## Calculated maximum atomic spin moment and gap between filled and empty levels for point defects in crystals that contain sulfur

Let's look at 11 point defects in crystals that contain sulfur. We use VASP with SCAN to calculate their maximum atomic spin moment and gap between filled and empty levels, and the table sums them up. Before these calculations, we relax the crystal structures with a different method, PBEsol.

```
crystal    crystal structure                                           defect  max. spin moment of an atom (μB)  gap between filled and empty levels (eV)
SnPS3                      –                                    25% Tl, sheet                             0.223                                      0.23
K3NaS2O8               P-3m1                 H interstitial, cell of 29 atoms                             0.319                                      1.24
Cu2ZnSnS4                I-4  25% Mn, −0.8% biaxial strain in the (001) plane                             4.123                                      0.00
Mg3TeSeS                P3m1                       Sb-doped, cell of 24 atoms                             0.261                                      0.02
Al2CS                    R3m       Al vacancy (3-fold site), cell of 27 atoms                             0.380                                      0.75
Be3CdSe3S                R3m                     Cd vacancy, cell of 31 atoms                             0.313                                      0.00
MnCr2S4               spinel                     Cr vacancy, cell of 27 atoms                             4.015                                      0.00
Pb2SeS                P4/nmm              Pb-on-Se antisite, cell of 32 atoms                             0.000                                      0.00
AlGaIn2S6                 R3                       Cd-doped, cell of 30 atoms                             0.093                                      0.00
MoTeS                      –                                   14.3% P, sheet                             0.179                                      0.33
MgCdS2                   R3m                       As-doped, cell of 28 atoms                             0.290                                      0.51
```

If we plot gap between filled and empty levels against maximum atomic spin moment for these crystals, we get no clear pattern. The 3 crystals that contain selenium have a mean gap between filled and empty levels of 0.01 eV, and the others have one of 0.38 eV. For the H interstitial in K3NaS2O8 we find a maximum atomic spin moment of 0.319 μB and a gap between filled and empty levels of 1.24 eV. For the Cd vacancy in Be3CdSe3S the maximum atomic spin moment is about the same, 0.313 μB, but the gap between filled and empty levels is clearly different, 0.00 eV.